Below are elastic constant C33 and elastic constant C12 for 17 crystals of space group P6_3/mmc that contain arsenic. Every value is a calculated result. The calculations used PET-OMAD-S and were run in UPET 0.3.1.

```
crystal   C33 (GPa)  C12 (GPa)
Zr3As         180.2     2080.4
Nb2AsC        346.0      108.0
Nb2SiAs       214.0      103.3
Nb2BAs        316.7       99.8
Ag3As         158.7       97.9
BaInAs         56.4       53.3
BaHgAs         43.3       48.5
Li2CuAs        82.1       46.8
BaAuAs         69.4       43.3
BaAgAs         58.6       35.6
KHgAs          26.1       34.0
KZnAs          44.0       32.2
SrAl2As2      104.9       32.0
Na3As          52.4       17.5
Li3As          94.6       17.2
BaLiAs         53.6       15.6
K3As           30.3       11.9
```

In this table, a higher elastic constant C12 tends to go with a higher elastic constant C33. The tendency has exceptions. The tendency does not hold for every pair. For BaHgAs, the elastic constant C12 is higher than for Li3As (48.5 GPa and 17.2 GPa), but the elastic constant C33 is lower (43.3 GPa and 94.6 GPa). Another exception is BaInAs compared with SrAl2As2. BaInAs has the higher elastic constant C12, at 53.3 GPa against 32.0 GPa. Its elastic constant C33 is nonetheless lower, at 56.4 GPa against 104.9 GPa. Nb2BAs and Ag3As stand close together in elastic constant C12, at 99.8 GPa and 97.9 GPa. In elastic constant C33 they are clearly apart, at 316.7 GPa and 158.7 GPa. The highest elastic constant C12 in the table is that of Zr3As, 2080.4 GPa. The lowest is that of K3As, 11.9 GPa.